## Crystals that contain tin: volume per atom and density

This table summarises the volume per atom and density of 9 crystals that contain tin. The values are not measured but were calculated with PBE+D3(BJ) in CP2K.

| crystal | structure | volume per atom (Å³) | density (g/cm³) |
|---|---|---|---|
| Mg5Sn2O7 | C2/m | 12.484 | 4.474 |
| SiGe5SnC5 | Pm | 14.151 | 5.574 |
| Sr2SnPbO6 | C2/m | 14.468 | 6.853 |
| Mg2Sn3O5 | I-4m2 | 16.842 | 4.779 |
| CdSnO2 | Cm | 19.044 | 5.736 |
| Si2Sn | Cm | 24.573 | 3.939 |
| Mg2Sn | antifluorite | 25.455 | 3.638 |
| LaSn2 | Cmce | 29.449 | 7.073 |
| Cs2SnI6 | Fm-3m | 44.497 | 4.752 |

- In these data, knowledge of the volume per atom gives little indication of the density.
- The relation used throughout is that density equals mean atomic mass divided by volume per atom, where a mass in u and a volume in Å³ give g/cm³ after multiplication by 1.6605.
- Of the crystals listed, LaSn2 has the highest density, at 7.073 g/cm³, and Mg2Sn the lowest density, at 3.638 g/cm³.